## Results for crystals that contain titanium: mean nearest-neighbour distance and density

The following table holds mean nearest-neighbour distance and density of 17 crystals that contain titanium, as computed with r2SCAN+rVV10 in VASP. The mean atomic mass follows from the formula of each crystal and is no output of the calculations.

```
crystal,mean nearest-neighbour distance (Å),mean atomic mass (u),density (g/cm³)
ZrTiC2 (P4/mmm),2.26,40.8,5.795
HfTiSe4 (C2/m),2.59,90.4,6.323
BaCaTi2O6 (P4mm),2.08,36.9,5.081
Ti3Pt3Si2Ge (P-62m),2.50,95.3,10.485
TiTaS4 (P-3m1),2.44,59.5,5.116
Ti2VMoSi8 (C222),2.49,38.9,4.838
ZrTiC2 (R-3m),2.24,40.8,5.843
TiTe2 (CdI2 type),2.77,101.0,6.120
BaSrTi2O6 (P4mm),2.10,41.7,5.619
BaTi2PbO6 (Amm2),2.04,53.6,7.060
SrTiO3 (cubic perovskite),2.11,36.7,5.120
TiSe (WC type),2.59,63.4,6.193
TiSe2 (rutile),2.49,68.6,5.057
TiTaTe4 (P-3m1),2.78,123.2,7.436
TiSiC2 (P-4m2),1.94,25.0,3.548
K8TiPbO8 (P1),2.26,38.7,3.278
Ti2Nb2MoC5 (R-3m),2.19,43.8,6.850
```

The mean nearest-neighbour distance and the mean atomic mass tend to rise together here: a larger mean nearest-neighbour distance usually comes with a higher mean atomic mass. Not every pair follows the pattern. For K8TiPbO8 and BaTi2PbO6, the mean nearest-neighbour distances are 2.26 Å and 2.04 Å, so K8TiPbO8 has the larger mean nearest-neighbour distance, yet the mean atomic masses are 38.7 u and 53.6 u, and the mean atomic mass of K8TiPbO8 is the lower one.

One more counterexample comes from Ti2VMoSi8 and Ti2Nb2MoC5. For mean nearest-neighbour distance, we get 2.49 Å for Ti2VMoSi8 and 2.19 Å for Ti2Nb2MoC5. For mean atomic mass, we get 38.9 u for Ti2VMoSi8 and 43.8 u for Ti2Nb2MoC5. So Ti2VMoSi8 has the larger mean nearest-neighbour distance but the lower mean atomic mass. For the mean nearest-neighbour distance, TiTaTe4 leads the table with 2.78 Å, and TiSiC2 comes last with 1.94 Å. Ti3Pt3Si2Ge matches Ti2VMoSi8 closely in mean nearest-neighbour distance (2.50 Å against 2.49 Å) but not in mean atomic mass, where it has 95.3 u against 38.9 u.